For 10 crystals that contain scandium, band gaps were computed. The method was AM05, and the program was VASP 6.6.1. The table shows the results. The structures used here come from a relaxation with r2SCAN. That step came first. The column for mean atomic mass is not a result of the calculations. It is taken from the formula.

```
crystal	mean atomic mass (u)	band gap (eV)
ScInO3 (R3c)	41.6	2.875
ScHf3N4 (Pm-3m)	79.6	0.000
ScAlCdTe2S2 (C2)	72.0	1.662
Sc2TaVO8 (I-4)	37.5	2.443
YSc3In2N6 (Amm2)	44.8	0.775
Sc2AlBiO6 (R3)	42.2	2.560
La2ScAlSe6 (Fm-3m)	82.4	0.809
ScPbBiTe4 (I-4m2)	138.8	0.000
ScZnAlO4 (Imma)	28.8	3.412
ScBiO3 (R3c)	60.4	3.138
```

Of the crystals in the table, 5 contain oxygen. Mean band gap of this group: 2.886 eV. Mean band gap of the others: 0.649 eV. Crystals with a larger band gap mostly have a lower mean atomic mass. ScBiO3 does not follow this. Its band gap is larger than that of Sc2TaVO8, 3.138 eV against 2.443 eV. Yet its mean atomic mass is higher: 60.4 u against 37.5 u.